For 12 crystals of space group P4_2/mnm that contain oxygen, we worked out the band gap, formation energy and lattice parameter a. The method was PBE, and the program was CP2K. The table shows the values. The mean atomic mass is not a calculated result. It follows from the formula.

```
crystal  band gap (eV)  mean atomic mass (u)  formation energy (eV/atom)  a (Å)
NbO2               0.0                  41.6                      -2.487  4.973
ZnO                0.8                  40.7                      -1.404  5.631
TcO2               0.0                  43.0                      -1.390  4.842
Al2MoO6            0.7                  27.3                      -2.439  4.537
MgP2O6             2.0                  20.2                      -1.781  4.304
WO2                0.0                  71.9                      -1.901  4.974
Nb2CoO6            0.6                  37.9                      -2.203  4.805
In2MoO6            0.7                  46.8                      -1.599  4.888
CoP2O6             0.2                  24.1                      -1.347  4.314
Ga2MoO6            0.5                  36.8                      -1.746  4.653
CaTa2O6            2.6                  55.3                      -3.008  4.885
VO2                0.0                  27.6                      -2.347  4.585
```

In the table, the lattice parameter a ranges from 4.304 Å for MgP2O6 to 5.631 Å for ZnO. So ZnO has the largest lattice parameter a and MgP2O6 the smallest lattice parameter a. The lattice parameter a and the mean atomic mass tend to rise together. A crystal with a larger lattice parameter a usually has a higher mean atomic mass too.

An exception is ZnO. Its lattice parameter a is larger than that of CaTa2O6, at 5.631 Å against 4.885 Å. Its mean atomic mass is lower, though, at 40.7 u against 55.3 u. The lattice parameter a of NbO2 (4.973 Å) is close to that of WO2 (4.974 Å). The mean atomic mass is not close, though. It is 41.6 u for NbO2 and 71.9 u for WO2.